**Band gap and formation energy computed for crystals that contain aluminium**

Below you will find 10 crystals that contain aluminium, each with its band gap and formation energy as calculated in GPAW 26.7.0 with r2SCAN. Whether all of these crystals can be made is not something these calculations show. Some of them exist only on paper.

```
crystal          structure  band gap (eV)  formation energy (eV/atom)
Zn3Al2S6                R3          3.179                      −1.124
NbAlO4               I-4m2          2.115                      −3.010
AlIn3Sb4             P-43m          0.516                      −0.252
Al2PtIr            Heusler          0.000                      −0.922
Al3In           Cu3Au type          0.000                       0.174
AlBSbAs                 Pm          0.000                       0.085
Al4P3N               Pm-3m          0.000                      −0.239
Al2In4B2Sb3As5          P1          0.000                      −0.087
TiCrAlC              P-3m1          0.000                      −0.431
AlIrMo6               Pm-3          0.000                      −0.175
```

Of the crystals in the table, Al3In has the highest formation energy (0.174 eV/atom) and NbAlO4 the lowest formation energy (−3.010 eV/atom). On the whole, the band gap goes down as the formation energy goes up: where the formation energy is higher, the band gap is mostly smaller. An example that does not fit is AlIn3Sb4, whose formation energy of −0.252 eV/atom is higher than the −0.922 eV/atom of Al2PtIr, while its band gap, at 0.516 eV, is larger than the 0.000 eV of Al2PtIr.